## Density, maximum zone-centre phonon frequency without LO shift and minimum optical phonon frequency across crystals of space group Amm2

Below are the density, maximum zone-centre phonon frequency without LO shift and minimum optical phonon frequency of 13 crystals of space group Amm2, each calculated with SevenNet-l3i5+D3(BJ) using SevenNet 0.13.0.

```json
[
  {"crystal": "YTaPb2O6", "density (g/cm³)": 8.231, "max. phonon at Γ, no LO shift (cm⁻¹)": 766.4, "min. optical phonon at Γ (cm⁻¹)": 39},
  {"crystal": "Zr2TiPb3O9", "density (g/cm³)": 7.807, "max. phonon at Γ, no LO shift (cm⁻¹)": 758.1, "min. optical phonon at Γ (cm⁻¹)": -156},
  {"crystal": "ZrTiPb2O6", "density (g/cm³)": 7.714, "max. phonon at Γ, no LO shift (cm⁻¹)": 701.4, "min. optical phonon at Γ (cm⁻¹)": 19},
  {"crystal": "ScVPb2O6", "density (g/cm³)": 7.404, "max. phonon at Γ, no LO shift (cm⁻¹)": 777.9, "min. optical phonon at Γ (cm⁻¹)": 41},
  {"crystal": "KZr2BiO6", "density (g/cm³)": 5.934, "max. phonon at Γ, no LO shift (cm⁻¹)": 742.0, "min. optical phonon at Γ (cm⁻¹)": -33},
  {"crystal": "Zn3CdO4", "density (g/cm³)": 5.857, "max. phonon at Γ, no LO shift (cm⁻¹)": 535.1, "min. optical phonon at Γ (cm⁻¹)": 57},
  {"crystal": "BaSrTi2O6", "density (g/cm³)": 5.512, "max. phonon at Γ, no LO shift (cm⁻¹)": 707.4, "min. optical phonon at Γ (cm⁻¹)": -47},
  {"crystal": "In4SbAs2P", "density (g/cm³)": 5.391, "max. phonon at Γ, no LO shift (cm⁻¹)": 297.9, "min. optical phonon at Γ (cm⁻¹)": 26},
  {"crystal": "Ga4SbAs2P", "density (g/cm³)": 5.156, "max. phonon at Γ, no LO shift (cm⁻¹)": 328.9, "min. optical phonon at Γ (cm⁻¹)": 56},
  {"crystal": "TaNbV2O10", "density (g/cm³)": 3.969, "max. phonon at Γ, no LO shift (cm⁻¹)": 954.9, "min. optical phonon at Γ (cm⁻¹)": -38},
  {"crystal": "Ca2ZrTiO6", "density (g/cm³)": 3.941, "max. phonon at Γ, no LO shift (cm⁻¹)": 790.3, "min. optical phonon at Γ (cm⁻¹)": -65},
  {"crystal": "Al4SbAs2P", "density (g/cm³)": 3.597, "max. phonon at Γ, no LO shift (cm⁻¹)": 383.3, "min. optical phonon at Γ (cm⁻¹)": 56},
  {"crystal": "KZr2AlO6", "density (g/cm³)": 3.119, "max. phonon at Γ, no LO shift (cm⁻¹)": 846.1, "min. optical phonon at Γ (cm⁻¹)": 42}
]
```

- The density does not follow the minimum optical phonon frequency in any clear way here.
- The density is highest for YTaPb2O6 and lowest for KZr2AlO6, at 8.231 g/cm³ and 3.119 g/cm³ respectively.
- Down the group, the density grows step by step: Al4SbAs2P 3.597 g/cm³, Ga4SbAs2P 5.156 g/cm³, In4SbAs2P 5.391 g/cm³.
- Mean density: 7.789 g/cm³ for the 4 crystals that contain lead, 4.720 g/cm³ for all others.

I list imaginary phonon frequencies as negative values. Any negative entry therefore means the structure is not stable as given.